**Effective hole mass, formation energy and mean nearest-neighbour distance in crystals that contain gallium**

This table covers 10 crystals that contain gallium. Its columns give the effective hole mass, formation energy and mean nearest-neighbour distance. The numbers come from PBEsol calculations run in the unnamed plane-wave code. The mean atomic mass was not computed by the program. It is simply worked out from the formula.

```json
[
  {"crystal": "Al3GaAs2P2 (P-1)", "hole mass (mₑ)": 0.252, "formation energy (eV/atom)": -0.227, "mean atomic mass (u)": 45.31, "mean nearest-neighbour distance (Å)": 2.36},
  {"crystal": "Al2GaInSbP3 (P1)", "hole mass (mₑ)": 0.225, "formation energy (eV/atom)": -0.311, "mean atomic mass (u)": 56.65, "mean nearest-neighbour distance (Å)": 2.41},
  {"crystal": "Al2Ga4SbP5 (Pm)", "hole mass (mₑ)": 0.263, "formation energy (eV/atom)": -0.350, "mean atomic mass (u)": 50.79, "mean nearest-neighbour distance (Å)": 2.38},
  {"crystal": "Ga2AsP (Pmn2_1)", "hole mass (mₑ)": 0.153, "formation energy (eV/atom)": -0.358, "mean atomic mass (u)": 61.34, "mean nearest-neighbour distance (Å)": 2.38},
  {"crystal": "GaInS2 (Pmn2_1)", "hole mass (mₑ)": 0.487, "formation energy (eV/atom)": -0.566, "mean atomic mass (u)": 62.17, "mean nearest-neighbour distance (Å)": 2.38},
  {"crystal": "AlGa2BN4 (P3m1)", "hole mass (mₑ)": 0.604, "formation energy (eV/atom)": -0.728, "mean atomic mass (u)": 29.16, "mean nearest-neighbour distance (Å)": 1.78},
  {"crystal": "Sc4AlGa2InN8 (P2/m)", "hole mass (mₑ)": 0.275, "formation energy (eV/atom)": -1.116, "mean atomic mass (u)": 35.82, "mean nearest-neighbour distance (Å)": 2.13},
  {"crystal": "LuGaO3 (R-3c)", "hole mass (mₑ)": 1.076, "formation energy (eV/atom)": -2.675, "mean atomic mass (u)": 58.54, "mean nearest-neighbour distance (Å)": 2.00},
  {"crystal": "Lu3GaO6 (R-3)", "hole mass (mₑ)": 1.947, "formation energy (eV/atom)": -3.185, "mean atomic mass (u)": 69.06, "mean nearest-neighbour distance (Å)": 2.06},
  {"crystal": "Lu6AlGaO12 (R-3)", "hole mass (mₑ)": 1.931, "formation energy (eV/atom)": -3.334, "mean atomic mass (u)": 66.93, "mean nearest-neighbour distance (Å)": 2.03}
]
```

A pattern appears when we sort by mean nearest-neighbour distance. As the mean nearest-neighbour distance becomes larger, the effective hole mass mostly becomes smaller. Some crystals may break the pattern. Here is one exception. The mean nearest-neighbour distance of Lu3GaO6 is 2.06 Å, and that of AlGa2BN4 is 1.78 Å. So Lu3GaO6 has the larger mean nearest-neighbour distance. But the effective hole mass of Lu3GaO6 is larger: 1.947 mₑ, compared with 0.604 mₑ for AlGa2BN4.

GaInS2 and Al3GaAs2P2 give a further exception. Look first at the mean nearest-neighbour distance. GaInS2 has 2.38 Å, and Al3GaAs2P2 has 2.36 Å. Now look at the effective hole mass. GaInS2 has 0.487 mₑ, and Al3GaAs2P2 has 0.252 mₑ. So the effective hole mass of GaInS2 is larger, even though its mean nearest-neighbour distance is larger. The mean nearest-neighbour distance is largest for Al2GaInSbP3. Its value is 2.41 Å. The mean nearest-neighbour distance is smallest for AlGa2BN4. Its value is 1.78 Å.